The table below holds the Young's modulus, birefringence and Poisson's ratio of 9 crystals of space group I4/mmm, obtained from PBEsol calculations performed in VASP.

```json
[
  {"crystal": "K2MgH4", "Young's modulus (GPa)": 44.40, "birefringence, extraordinary less ordinary index": -0.03, "Poisson's ratio": 0.1980},
  {"crystal": "K2ZnH4", "Young's modulus (GPa)": 43.29, "birefringence, extraordinary less ordinary index": -0.19, "Poisson's ratio": 0.2062},
  {"crystal": "Sr2SiO4", "Young's modulus (GPa)": 211.51, "birefringence, extraordinary less ordinary index": -0.01, "Poisson's ratio": 0.2479},
  {"crystal": "Mg3H2Cl4", "Young's modulus (GPa)": 37.86, "birefringence, extraordinary less ordinary index": -0.06, "Poisson's ratio": 0.2623},
  {"crystal": "Na2MgF4", "Young's modulus (GPa)": 82.95, "birefringence, extraordinary less ordinary index": -0.01, "Poisson's ratio": 0.2662},
  {"crystal": "CsRbIBr", "Young's modulus (GPa)": 19.36, "birefringence, extraordinary less ordinary index": -0.01, "Poisson's ratio": 0.2779},
  {"crystal": "Ba2HfO4", "Young's modulus (GPa)": 161.85, "birefringence, extraordinary less ordinary index": 0.03, "Poisson's ratio": 0.2834},
  {"crystal": "BaO2", "Young's modulus (GPa)": 103.03, "birefringence, extraordinary less ordinary index": 0.08, "Poisson's ratio": 0.2848},
  {"crystal": "Ba2ZrO4", "Young's modulus (GPa)": 153.86, "birefringence, extraordinary less ordinary index": 0.03, "Poisson's ratio": 0.2868}
]
```

A higher birefringence mostly goes with a higher Poisson's ratio. Compared with K2ZnH4, K2MgH4 has a higher birefringence, -0.03 against -0.19, and nevertheless a lower Poisson's ratio, 0.1980 against 0.2062. The highest birefringence belongs to BaO2 (0.08), the lowest to K2ZnH4 (-0.19).